# Computed lattice parameter b and lattice parameter a for a set of crystals of space group P2/m that contain bromine

The following table gives 7 crystals of space group P2/m that contain bromine together with their lattice parameter b and lattice parameter a, as obtained from rev-vdW-DF2 calculations run in VASP.

| crystal | b (Å) | a (Å) |
|---|---|---|
| SnPbBr4 | 4.37 | 6.293 |
| CdPbBr4 | 4.16 | 6.261 |
| CaZnBr4 | 3.95 | 6.263 |
| ZnCdBr4 | 3.87 | 6.234 |
| MgZnBr4 | 3.80 | 6.233 |
| MnZnBr4 | 3.79 | 6.201 |
| CoNiBr4 | 3.61 | 6.045 |

The lattice parameter b is largest for SnPbBr4 (4.37 Å) and smallest for CoNiBr4 (3.61 Å). The lattice parameter a follows the lattice parameter b fairly well here. In most pairs of crystals, the one with the larger lattice parameter b also has the larger lattice parameter a. One exception is worth pointing out: CdPbBr4 has a larger lattice parameter b than CaZnBr4 (4.16 Å against 3.95 Å), but its lattice parameter a is smaller, 6.261 Å compared with 6.263 Å.